## Fermi velocity, mean nearest-neighbour distance and density of states near the Fermi level in a set of crystals of the Cu3Au type that contain palladium

The Fermi velocity, mean nearest-neighbour distance and density of states near the Fermi level shown below were not measured but calculated, with PBE in VASP 6.6.1, for 8 crystals of the Cu3Au type that contain palladium. We should keep in mind that the mean atomic mass is fixed by the formula and is therefore not a calculated result.

```
crystal,mean Fermi velocity (×10⁵ m/s),mean atomic mass (u),mean nearest-neighbour distance (Å),DOS within 0.2 eV of the Fermi level (states/eV per atom)
GaPd3,3.1,97.25,2.7738,0.90
NiPd3,2.5,94.49,2.7267,1.81
VPd3,2.2,92.55,2.7555,1.22
ScPd3,3.7,91.05,2.8342,0.64
AlPd3,3.4,86.56,2.7603,0.80
LiPd3,3.1,81.55,2.7430,0.99
Co3Pd,2.9,70.80,2.5775,1.14
Ni3Pd,2.5,70.62,2.5767,1.69
```

- Of all the crystals listed, ScPd3 has the largest mean nearest-neighbour distance (2.8342 Å) and Ni3Pd the smallest (2.5767 Å).
- There is a clear inverse trend between the density of states near the Fermi level and the mean nearest-neighbour distance. On the whole, the crystals with a higher density of states near the Fermi level show a smaller mean nearest-neighbour distance.
- An exception can be found in GaPd3 and AlPd3. With 0.90 states/eV per atom, GaPd3 has a higher density of states near the Fermi level than AlPd3 with 0.80 states/eV per atom, yet its mean nearest-neighbour distance (2.7738 Å) is larger than the mean nearest-neighbour distance of AlPd3 (2.7603 Å).